### Calculated band gap and minimum optical phonon frequency for crystals that contain gallium

The table lists 9 crystals that contain gallium with their band gap and minimum optical phonon frequency. All values were calculated with PBEsol in VASP 6.6.1.

| crystal | structure | band gap (eV) | min. optical phonon at Γ (cm⁻¹) |
|---|---|---|---|
| AlGa2InSb4 | Pmm2 | 0.1 | 35.89 |
| GaCoAgAu | P4mm | 0.0 | 87.65 |
| AlGa2InP4 | Amm2 | 1.1 | 60.32 |
| GaSnTe2 | P4/mmm | 0.0 | 36.57 |
| GaIn3N4 | P3m1 | 0.0 | 63.40 |
| Ga2O3 | P-3m1 | 2.4 | -83.10 |
| LuGa2BiO6 | P4/mmm | 2.0 | -190.13 |
| Ga2Pt | antifluorite | 0.0 | 166.33 |
| GaPt2Bi | Pmmn | 0.0 | 24.57 |

An inverse trend is visible. Crystals with a larger band gap mostly show a lower minimum optical phonon frequency. Compare AlGa2InP4 and GaPt2Bi. The band gap of AlGa2InP4 is larger, at 1.1 eV against 0.0 eV. Yet its minimum optical phonon frequency is higher: 60.32 cm⁻¹ against 24.57 cm⁻¹. Of all entries, Ga2Pt has the highest minimum optical phonon frequency (166.33 cm⁻¹). At the other end stands LuGa2BiO6, with -190.13 cm⁻¹.

A negative entry among the phonon frequencies marks an imaginary frequency. Its presence indicates that the structure, as given, is not stable. A caution is in order. Calculations like these do not establish that each crystal can be made, and some exist only on paper.